Calculated formation energy, maximum zone-centre phonon frequency without LO shift and mean nearest-neighbour distance of crystals that contain niobium

For 8 crystals that contain niobium we computed the formation energy, maximum zone-centre phonon frequency without LO shift and mean nearest-neighbour distance at the MACE-MPA-0 level in MACE. The results are given in the following table.

```
crystal	formation energy (eV/atom)	max. phonon at Γ, no LO shift (cm⁻¹)	mean nearest-neighbour distance (Å)
TiNbS4 (Cmmm)	-1.0295	361	2.40
ScNb3Al12 (P4mm)	-0.3650	364	2.76
TaNb4N5 (C2/m)	-0.9511	557	2.17
Hf5NbC2N4 (P-3m1)	-1.4844	571	2.26
K3TaNb2O9 (Amm2)	-2.6721	846	2.10
Li2NbSbO6 (Amm2)	-2.0769	854	1.93
CsScNb2O7 (P4/mmm)	-2.6494	868	2.11
Sr4TaNbAl2O12 (I4/mmm)	-3.1140	938	2.11
```

Crystals with a higher formation energy tend to have a lower maximum zone-centre phonon frequency without LO shift, though not in every case. The trend does not hold for ScNb3Al12 and TiNbS4. The formation energy is -0.3650 eV/atom for ScNb3Al12 and -1.0295 eV/atom for TiNbS4, while the maximum zone-centre phonon frequency without LO shift is 364 cm⁻¹ for ScNb3Al12, which is higher than the 361 cm⁻¹ of TiNbS4. The highest maximum zone-centre phonon frequency without LO shift in the table belongs to Sr4TaNbAl2O12 (938 cm⁻¹), and the lowest to TiNbS4 (361 cm⁻¹).